## Computed degree of spin polarisation near the Fermi level, maximum atomic spin moment and density of states near the Fermi level across crystals that contain germanium

For 8 crystals that contain germanium, we calculated the degree of spin polarisation near the Fermi level, maximum atomic spin moment and density of states near the Fermi level with r2SCAN as implemented in the unnamed code. The mean atomic mass follows from the formula alone and does not come from the calculations.

| crystal | degree of spin polarisation (%) | max. spin moment of an atom (μB) | DOS within 0.2 eV of the Fermi level (states/eV per atom) | mean atomic mass (u) |
|---|---|---|---|---|
| Co3Ge2 (P-6m2) | 58.2 | 1.37 | 1.0 | 64.4 |
| TiCo2Ge (Heusler) | 99.9 | 1.19 | 0.2 | 59.6 |
| TaRu2Ge (P4/mmm) | 34.9 | 0.35 | 0.6 | 113.9 |
| FeGe2 (I4/mcm) | 9.8 | 2.01 | 0.4 | 67.0 |
| Ni2Ru2SiGe (P4mm) | 40.7 | 1.16 | 0.5 | 70.0 |
| TaRuGe2 (Heusler) | 6.8 | 0.83 | 0.5 | 106.8 |
| MnNi4Ge3 (Im-3m) | 1.0 | 3.87 | 0.4 | 63.4 |
| FeCo3Ge (Cmcm) | 37.9 | 3.05 | 0.5 | 61.1 |

Crystals with a larger maximum atomic spin moment tend to have a lower mean atomic mass. The tendency does not hold for FeGe2 and TiCo2Ge. Although FeGe2 has a larger maximum atomic spin moment, 2.01 μB compared with 1.19 μB, its mean atomic mass of 67.0 u is higher than the 59.6 u of TiCo2Ge. MnNi4Ge3 shows the largest maximum atomic spin moment, 3.87 μB. At the other end, TaRu2Ge has the smallest maximum atomic spin moment, 0.35 μB. Averaged over the 3 crystals that contain ruthenium, the maximum atomic spin moment is 0.78 μB, against 2.30 μB for the rest.